Calculated mean nearest-neighbour distance, band gap and density are given for 7 crystals that contain germanium. The calculations were done with SCAN in GPAW 26.7.0. No calculation gives the mean atomic mass. It is read from the formula.

```
crystal           mean nearest-neighbour distance (Å)  mean atomic mass (u)  band gap (eV)  density (g/cm³)
VGe2B (P3m1)                                    2.208                 51.75           0.00             5.73
CoSiGe (P4/nmm)                                 2.342                 53.22           0.00             6.56
Fe6SiGeSn (P-6)                                 2.392                 61.61           0.00             7.94
CoGe2 (fluorite)                                2.414                 68.06           0.00             7.83
Si3Ge4Pb (P3m1)                                 2.435                 72.75           0.00             5.17
SiGe (NiAs type)                                2.610                 50.36           0.00             4.72
Ba4GeBr4 (P-43m)                                3.241                104.62           0.29             3.65
```

Crystals with a higher density mostly have a smaller mean nearest-neighbour distance. This is a tendency, not a strict rule. Fe6SiGeSn is an exception. Its density is higher than that of VGe2B (7.94 g/cm³ against 5.73 g/cm³). Yet its mean nearest-neighbour distance, 2.392 Å, is larger than that of VGe2B, 2.208 Å. The mean nearest-neighbour distance ranges from 2.208 Å for VGe2B to 3.241 Å for Ba4GeBr4.